Listed are 6 crystals with the antifluorite structure and their Fermi velocity and mean nearest-neighbour distance. The calculations used HISS and were carried out in the unnamed code.

```json
[
  {"crystal": "In2Ag", "mean Fermi velocity (×10⁵ m/s)": 15.21, "mean nearest-neighbour distance (Å)": 2.872},
  {"crystal": "In2Au", "mean Fermi velocity (×10⁵ m/s)": 14.21, "mean nearest-neighbour distance (Å)": 2.836},
  {"crystal": "In2Pd", "mean Fermi velocity (×10⁵ m/s)": 14.24, "mean nearest-neighbour distance (Å)": 2.762},
  {"crystal": "In2Rh", "mean Fermi velocity (×10⁵ m/s)": 11.33, "mean nearest-neighbour distance (Å)": 2.725},
  {"crystal": "Zn2Si", "mean Fermi velocity (×10⁵ m/s)": 10.53, "mean nearest-neighbour distance (Å)": 2.544},
  {"crystal": "Al2Co", "mean Fermi velocity (×10⁵ m/s)": 8.11, "mean nearest-neighbour distance (Å)": 2.410}
]
```

At one end of the mean nearest-neighbour distance column stands In2Ag with 2.872 Å. At the other end stands Al2Co with 2.410 Å. Crystals with a larger mean nearest-neighbour distance tend to have a higher Fermi velocity as well. Not every crystal fits. In2Au has the larger mean nearest-neighbour distance (2.836 Å, against 2.762 Å for In2Pd) but the lower Fermi velocity (14.21 ×10⁵ m/s, against 14.24 ×10⁵ m/s).